### Calculated density of states near the Fermi level and Fermi velocity of crystals of three elements

Calculations with AM05 in SIESTA provided the density of states near the Fermi level and Fermi velocity of 13 crystals of three elements, which are summarized in the table below. The crystal structures used here had been relaxed beforehand with r2SCAN. Only the mean atomic mass is not a calculated quantity here. It is fixed by the formula.

```
crystal  structure  mean atomic mass (u)  DOS within 0.2 eV of the Fermi level (states/eV per atom)  mean Fermi velocity (×10⁵ m/s)
SrLiO2      P4/mmm                 31.64                                                       0.85                            2.40
NbVB          P3m1                 51.55                                                       0.78                            3.21
NbVSi         P3m1                 57.31                                                       0.61                            4.52
NiPd2Sn    Heusler                 97.56                                                       0.61                            5.70
NbVC          P3m1                 51.95                                                       0.58                            2.35
MnPdO2        R-3m                 48.34                                                       0.54                            2.47
MnPt2Sn    Heusler                140.95                                                       0.50                            6.62
MnPd2Sn    Heusler                 96.62                                                       0.45                            6.65
HfMoN2       P-6m2                 75.61                                                       0.44                            4.63
LiPd2Sn    Heusler                 84.62                                                       0.40                            8.74
AgPd2Sn    Heusler                109.86                                                       0.39                            9.28
MnAg2Sn    Heusler                 97.35                                                       0.33                            7.17
MnAu2Sn    Heusler                141.90                                                       0.30                            8.40
```

When the crystals are compared pairwise, the one with the higher density of states near the Fermi level mostly has the lower Fermi velocity. An exception is found in NbVB and NbVC. The density of states near the Fermi level is 0.78 states/eV per atom for NbVB and 0.58 states/eV per atom for NbVC, so NbVB has the higher density of states near the Fermi level, while its Fermi velocity, 3.21 ×10⁵ m/s, is higher than that of NbVC, 2.35 ×10⁵ m/s.